### Electron affinity, minimum direct gap and ionisation energy of films that contain nitrogen

Below are calculated values of the electron affinity, minimum direct gap and ionisation energy for 11 films that contain nitrogen. The method throughout was rSCAN, run in VASP. Before these calculations, all structures were relaxed with PBE.

| crystal | crystal structure | film | electron affinity (eV) | minimum direct gap (eV) | ionisation energy (eV) |
|---|---|---|---|---|---|
| ZnGeN2(11-20) | R3m | 9.7 Å | 5.202 | 0.41 | 5.6 |
| Si2GeN4(010) | P2_1/m | 7.5 Å | 4.915 | 1.20 | 6.1 |
| InN(10-10) | wurtzite | 9.3 Å | 4.904 | 0.48 | 5.4 |
| AlGaPN(11-20) | P3m1 | 8.9 Å | 4.573 | 0.85 | 5.4 |
| AlGa2P2N(010) | Cm | 7.3 Å | 3.800 | 2.13 | 5.8 |
| YInN2(100) | P4/nmm | 8.6 Å | 3.798 | 0.18 | 3.9 |
| GaAlN2(11-20) | R3m | 9.5 Å | 3.645 | 2.45 | 6.0 |
| BeSiN2(110) | I-42d | 8.6 Å | 3.361 | 3.35 | 6.5 |
| GaAl3N4(11-20) | P3m1 | 7.9 Å | 3.206 | 2.74 | 5.9 |
| Al3PN2(110) | Cmc2_1 | 15.1 Å | 3.145 | 3.06 | 6.0 |
| SrMg2N2(11-20) | P-3m1 | 3.6 Å | 2.567 | 0.71 | 3.3 |

On the whole, crystals with a higher ionisation energy also have a larger minimum direct gap. The tendency is not without exceptions. Compare Si2GeN4(010) and GaAl3N4(11-20). Although Si2GeN4(010) has the higher ionisation energy (6.1 eV, with 5.9 eV for GaAl3N4(11-20)), its minimum direct gap is smaller, at 1.20 eV against 2.74 eV. The ionisation energy is highest for BeSiN2(110) (6.5 eV) and lowest for SrMg2N2(11-20) (3.3 eV).